## Computed density, effective hole mass and mean nearest-neighbour distance for crystals of four elements

For 6 crystals of four elements, I calculated the density, effective hole mass and mean nearest-neighbour distance with r2SCAN as implemented in the unnamed plane-wave code. The results are collected in the following table.

```
crystal              density (g/cm³)  hole mass (mₑ)  mean nearest-neighbour distance (Å)
Na3Y3Se2S4 (P-1)               3.640            0.59                               2.7995
YSc4InN6 (Pm)                  5.329            0.46                               2.2478
Cs2Sn2Br3Cl3 (Pmm2)            3.742            0.13                               2.9557
Ga3InSbAs3 (Cm)                5.435            0.06                               2.4950
PbSb2S3O3 (Cm)                 5.757            1.25                               2.2108
Hf2SiSnO8 (Imm2)               7.792            1.73                               1.9081
```

Of the crystals in the table, Hf2SiSnO8 has the largest effective hole mass (1.73 mₑ) and Ga3InSbAs3 the smallest (0.06 mₑ). Looking at the mean nearest-neighbour distances and effective hole masses together, a larger mean nearest-neighbour distance is mostly accompanied by a smaller effective hole mass.

For Na3Y3Se2S4 and YSc4InN6, the trend is reversed: Na3Y3Se2S4 has the larger mean nearest-neighbour distance of the two (2.7995 Å and 2.2478 Å), but the effective hole mass of Na3Y3Se2S4 (0.59 mₑ) is larger than that of YSc4InN6 (0.46 mₑ). For YSc4InN6 and PbSb2S3O3 I obtain nearly equal mean nearest-neighbour distances (2.2478 Å and 2.2108 Å) but distinctly different effective hole masses, namely 0.46 mₑ and 1.25 mₑ.